# Calculated density and volume per atom: crystals of space group P2/m

The table lists density and volume per atom for 9 crystals of space group P2/m, calculated with SevenNet-l3i5 in SevenNet 0.13.0. The mean atomic mass is not a calculated result. It follows from the formula.

| crystal | density (g/cm³) | volume per atom (Å³) | mean atomic mass (u) |
|---|---|---|---|
| Ti3SiO8 | 4.129 | 10.0 | 25.0 |
| RbYMg4Sb4 | 4.150 | 30.4 | 75.9 |
| MnMoB8 | 4.869 | 8.1 | 23.7 |
| Zr3SiO8 | 4.967 | 12.0 | 35.8 |
| TiNb2RuO8 | 5.530 | 11.6 | 38.6 |
| ScVMo2 | 7.356 | 16.2 | 71.9 |
| Hf3SiO8 | 8.307 | 11.5 | 57.6 |
| CuAgAu2Sn4 | 9.515 | 22.7 | 130.0 |
| HfTiTa2N4 | 12.432 | 10.8 | 80.5 |

The density of HfTiTa2N4, 12.432 g/cm³, is the highest in the table. That of Ti3SiO8, 4.129 g/cm³, is the lowest. In most cases, the higher the mean atomic mass, the higher the density. One exception: RbYMg4Sb4, with mean atomic mass 75.9 u, has a density of 4.150 g/cm³, while TiNb2RuO8, with mean atomic mass 38.6 u, has 5.530 g/cm³. So RbYMg4Sb4 has the higher mean atomic mass but its density is lower. RbYMg4Sb4 has heavier atoms than TiNb2RuO8 yet the lower density. With density equal to mean atomic mass over volume per atom, the explanation is the space each atom of RbYMg4Sb4 occupies, 30.4 Å³ against 11.6 Å³. With only one element changing down its group, the density grows at each step (Ti3SiO8 4.129 g/cm³, Zr3SiO8 4.967 g/cm³, Hf3SiO8 8.307 g/cm³).